Sheets that contain chlorine: calculated maximum atomic spin moment and band gap

This table collects the maximum atomic spin moment and band gap of 9 sheets that contain chlorine. Each value was calculated in the unnamed code with r2SCAN+rVV10.

```
crystal               form  max. spin moment of an atom (μB)  band gap (eV)
CrCl3         single layer                              2.70            2.6
NiIClO8       single layer                              1.66            2.1
CoCl2             2 layers                              2.60            1.5
Cr2InFeCl4O4  single layer                              3.89            0.7
V2Br3Cl2F     single layer                              1.56            0.6
V2Br3ClF2     single layer                              1.56            0.5
MnCrAl2Cl4O4      2 layers                              3.30            0.4
VCrCl2O2      single layer                              2.44            0.3
V2Br3Cl3      single layer                              1.82            0.0
```

Within this set, the maximum atomic spin moment does not follow the band gap in any clear way.